Crystals that contain boron: c-axis Drude plasma energy, product of resistivity and mean free path and density of states near the Fermi level

The c-axis Drude plasma energy, product of resistivity and mean free path and density of states near the Fermi level of 12 crystals that contain boron were calculated with the unnamed plane-wave code at the r2SCAN level and are collected in the table.

| crystal | structure | c-axis Drude plasma energy (eV) | resistivity × mean free path (×10⁻¹⁶ Ω m²) | DOS within 0.2 eV of the Fermi level (states/eV per atom) |
|---|---|---|---|---|
| Ta2B | CdI2 type | 4.407 | 8.8 | 0.690 |
| TaB2 | P6/mmm | 9.629 | 5.7 | 0.319 |
| TaB2 | I4_1/amd | 8.508 | 6.1 | 0.290 |
| Nb2B | CdI2 type | 3.737 | 9.8 | 0.642 |
| ScB2 | P6/mmm | 5.320 | 10.6 | 0.281 |
| Li2YB2C | I4/mmm | 2.757 | 16.9 | 0.301 |
| HfNbB2 | R-3m | 6.088 | 9.6 | 0.354 |
| ReB2 | R-3m | 5.522 | 9.7 | 0.262 |
| LaCo2B2 | I4/mmm | 4.221 | 14.8 | 0.402 |
| TaNbB2 | P-6m2 | 3.567 | 39.9 | 0.128 |
| W2SiB | P-6m2 | 5.606 | 10.9 | 0.554 |
| YB2 | I4/mmm | 6.885 | 10.0 | 0.546 |

In most cases a crystal with a larger product of resistivity and mean free path has a lower c-axis Drude plasma energy. Compare YB2 and Ta2B: 10.0 ×10⁻¹⁶ Ω m² against 8.8 ×10⁻¹⁶ Ω m² for the product of resistivity and mean free path, but 6.885 eV against 4.407 eV for the c-axis Drude plasma energy, so the c-axis Drude plasma energy of YB2 is higher despite its larger product of resistivity and mean free path.

Likewise, W2SiB has a larger product of resistivity and mean free path than Nb2B (10.9 ×10⁻¹⁶ Ω m² and 9.8 ×10⁻¹⁶ Ω m² respectively), although the c-axis Drude plasma energy of W2SiB, 5.606 eV, is higher than that of Nb2B, 3.737 eV. The c-axis Drude plasma energy ranges from 2.757 eV for Li2YB2C to 9.629 eV for TaB2 (P6/mmm).